We calculated mean nearest-neighbour distance, band gap and density for 9 crystals of space group Cm. The method was PBE, and the program was VASP 6.6.1.

```
crystal	mean nearest-neighbour distance (Å)	band gap (eV)	density (g/cm³)
In3SbAsN	2.3984	0.000	5.88
Bi3Sb	3.0504	0.000	8.71
Si3SnC2	1.9765	0.000	3.87
Ge2SnSe3	2.6936	0.168	5.42
Zn2Cd2HgSe5	2.5669	0.279	5.78
Al8In2Sb2As3P5	2.4539	0.512	3.65
MnZnCd2S4	2.4245	0.757	4.18
Al5GaSbP5	2.4038	0.775	3.00
YAl3N4	1.9432	2.403	3.77
```

Sorting by the band gap roughly sorts the crystals by the density in reverse. The tendency does not hold for Zn2Cd2HgSe5 and Si3SnC2. Zn2Cd2HgSe5 has a larger band gap (0.279 eV vs. 0.000 eV). Its density is nonetheless higher (5.78 g/cm³ vs. 3.87 g/cm³). The 3 crystals that contain aluminium have a mean band gap of 1.230 eV. The others average 0.201 eV.